Here we give calculated density of states near the Fermi level and maximum atomic spin moment for 9 single layers. All values come from PW91 runs in FLEUR MaX-R8.1. Structural relaxation was done separately, with PBEsol.

```
crystal  DOS within 0.2 eV of the Fermi level (states/eV per atom)  max. spin moment of an atom (μB)
Ni2AsI                                                         1.4                             0.322
HfVTe4                                                         0.5                             1.384
CoNiO4                                                         0.4                             0.748
FeClO                                                          0.9                             3.340
Cr3Se4                                                         0.5                             3.393
VClO                                                           0.8                             1.678
Fe2AsI                                                         0.7                             2.296
VSe2                                                           0.6                             0.389
MnFeTe2                                                        0.6                             2.073
```

Of all entries, Cr3Se4 has the largest maximum atomic spin moment, at 3.393 μB, and Ni2AsI the smallest, at 0.322 μB. Within this set, density of states near the Fermi level and maximum atomic spin moment appear unrelated.